The following table gives calculated Poisson's ratio and transverse speed of sound for 16 crystals of space group Pmmm. The calculations used PET-MAD-S 1.6 and were carried out with UPET. Mean atomic masses are included for reference. They follow from the formula of each crystal.

| crystal | Poisson's ratio | transverse speed of sound (km/s) | mean atomic mass (u) |
|---|---|---|---|
| CsSnI2Br | 0.35 | 1.1 | 117.1 |
| Ca2Sn5Pb | 0.35 | 1.5 | 110.1 |
| Ta3AgPtW3 | 0.35 | 2.1 | 174.7 |
| CaZn2BiP | 0.28 | 2.2 | 82.2 |
| TaVW2 | 0.32 | 2.3 | 149.9 |
| AgPtW3Mo3 | 0.35 | 2.3 | 142.8 |
| TiTaW6 | 0.30 | 2.4 | 166.5 |
| Y2Zn8InAg | 0.28 | 2.4 | 77.0 |
| Ta3Mo5 | 0.30 | 2.5 | 127.8 |
| NbVSiGe | 0.33 | 2.9 | 61.1 |
| TaVSi2 | 0.28 | 3.1 | 72.0 |
| Ta3Al5 | 0.24 | 3.2 | 84.7 |
| HfTa3C4 | 0.26 | 3.2 | 96.2 |
| ScVH2 | 0.31 | 3.4 | 24.5 |
| Sc2AlInN4 | 0.21 | 5.2 | 36.0 |
| ZrTi2VC4 | 0.22 | 5.5 | 35.7 |

Within the table, the transverse speed of sound is highest for ZrTi2VC4, at 5.5 km/s, and lowest for CsSnI2Br, at 1.1 km/s. As a tendency, the Poisson's ratio is lower for crystals whose transverse speed of sound is higher. One case that departs from this is NbVSiGe, whose transverse speed of sound of 2.9 km/s exceeds the 2.2 km/s of CaZn2BiP, while its Poisson's ratio of 0.33 is higher than the 0.28 of CaZn2BiP.